## Crystals of three elements: calculated elastic constant C11, Debye temperature and formation energy

For 9 crystals of three elements, we calculated the elastic constant C11, Debye temperature and formation energy with PET-OMAD-S, using UPET. The results are collected in the table below. The mean atomic mass is given for reference and follows from the formula, not from the calculations.

```
crystal      structure  C11 (GPa)  elastic Debye temperature (K)  formation energy (eV/atom)  mean atomic mass (u)
Cu3AuSn4         P-6m2      117.7                         235.06                       -0.11                 107.8
CdBi2S4          I-42d       89.4                         204.46                       -0.41                  94.1
Cu3PSe4          P-43m       95.9                         274.69                       -0.13                  67.2
Hf3Ge3N8          R-3m      394.9                         545.55                       -0.84                  61.8
CdGeP2           I-42d      105.2                         317.54                       -0.10                  61.7
Al2CuRu         P4/mmm      240.5                         493.99                       -0.53                  54.6
YGa2N3           P-3m1      327.0                         503.76                       -0.63                  45.1
Sc2PC2          I4/mmm      217.5                         597.93                       -0.54                  29.0
LiMgP     half-Heusler      107.2                         578.12                       -0.77                  20.7
```

- Among these crystals, Sc2PC2 has the highest Debye temperature, 597.93 K, and CdBi2S4 the lowest, 204.46 K.
- Crystals with a higher mean atomic mass tend to have a lower Debye temperature, although the trend is not strict.
- Hf3Ge3N8 runs against this trend. Its mean atomic mass is higher than that of Al2CuRu (61.8 u against 54.6 u), yet its Debye temperature is higher (545.55 K against 493.99 K).
- Hf3Ge3N8 and CdGeP2 have nearly the same mean atomic mass, 61.8 u and 61.7 u, but clearly different Debye temperatures, 545.55 K and 317.54 K.